### Calculated c-axis phonon-limited hole mobility at 300 K, elastic constant C33, basal-plane phonon-limited electron mobility at 300 K and lattice parameter c of crystals with the wurtzite structure

The following table reports calculated c-axis phonon-limited hole mobility at 300 K, elastic constant C33, basal-plane phonon-limited electron mobility at 300 K and lattice parameter c for 6 crystals with the wurtzite structure, obtained with r2SCAN in VASP 6.6.1. For the mobility, the bands were fitted to HSE06 in VASP, and the electron–phonon couplings come from a GGA in Quantum ESPRESSO.

| crystal | c-axis phonon-limited hole mobility at 300 K (cm²/(V s)) | C33 (GPa) | basal-plane phonon-limited electron mobility at 300 K (cm²/(V s)) | c (Å) |
|---|---|---|---|---|
| AlN | 162.76 | 387.09 | 970.9 | 4.976 |
| InN | 48.57 | 226.84 | 6276.8 | 5.728 |
| AlAs | 131.12 | 161.94 | 193.7 | 6.587 |
| CdS | 19.55 | 92.69 | 390.0 | 6.773 |
| CdSe | 33.28 | 82.36 | 698.2 | 7.084 |
| MgTe | 30.87 | 62.49 | 423.9 | 7.451 |

Ordered by elastic constant C33, the crystals appear in exactly the opposite sequence to their order by lattice parameter c.